Calculated mean nearest-neighbour distance and minimum direct gap for crystals that contain germanium

Calculations with SG4 in VASP supplied the mean nearest-neighbour distance and minimum direct gap for the 11 crystals that contain germanium listed here.

```
crystal	structure	mean nearest-neighbour distance (Å)	minimum direct gap (eV)
MgCu2GeSe4	I-4	2.41	0.19
BaScGeF	P4/nmm	2.69	0.58
Cd2Ge2AsP3	C2	2.39	0.62
SrGeO3	cubic perovskite	2.06	0.99
Cd2GeO4	I-42d	1.90	1.09
MgGeP2	I-42d	2.37	1.19
CaGeO3	cubic perovskite	2.02	1.93
Zn2GeO4	I-42d	1.82	1.95
MgGeN2	I-42d	1.92	2.58
Mg2GeO4	I-42d	1.82	3.33
GeO2	P3_121	1.75	3.51
```

A larger mean nearest-neighbour distance usually goes along with a smaller minimum direct gap, although the pattern is not strict. One departure from the rule concerns CaGeO3 and Cd2GeO4. Although CaGeO3 has the larger mean nearest-neighbour distance (2.02 Å, compared with 1.90 Å), its minimum direct gap of 1.93 eV is larger than the 1.09 eV of Cd2GeO4.

Calculations of this kind cannot show whether all of these crystals can actually be made, and some of them exist only on paper.